# Table: change in volume per atom and distance to the site's neighbours for point defects in crystals that contain tantalum

We calculate change in volume per atom and distance to the site's neighbours for 13 point defects in crystals that contain tantalum with MACE-MPA-0, using MACE, and list them below.

```
crystal      crystal structure                                                               defect  change in volume (%)  mean distance to neighbours (Å)
Ta2O5                     Cmmm                       20% N, +0.8% biaxial strain in the (001) plane                 1.264                            1.932
TaSi3C4                   P3m1                                                              4.17% N                −0.396                            2.015
LaTaO4                  Cmc2_1                                           Sn-doped, cell of 24 atoms                 1.498                            2.071
Ba2LaTaO6                  R-3                                           Zr-doped, cell of 40 atoms                 0.946                            2.131
TaInO4                    P2/c                                                             12.5% Zn                −0.524                            2.178
Ta3Al2Mo3C4               P3m1                                                             16.7% Nb                 1.027                            2.197
Ta3Nb2C5                  R-3m                                           Al-doped, cell of 40 atoms                −0.467                            2.218
ZrTa3C4                   C2/m                                                              16.7% W                −0.739                            2.242
TiTa2NbC4                 Cmmm                                                                25% B                 2.433                            2.260
Ti2Ta3Nb2C7                R3m                                                              4.76% B                 0.494                            2.265
TaCuS2                  P6_3mc                                           Hf-doped, cell of 32 atoms                 0.785                            2.544
TaNb4N5                   Amm2                                                                20% F                14.915                            2.617
TaAu3Te2S2                Cmm2  Sb-doped, −0.8% biaxial strain in the (010) plane, cell of 32 atoms                 0.495                            2.761
```

In this set, distances to the site's neighbours do not follow changes in volume per atom in any clear way. Of all entries, TaNb4N5 with 20% F has the largest change in volume per atom, 14.915 %, and ZrTa3C4 with 16.7% W the smallest, −0.739 %.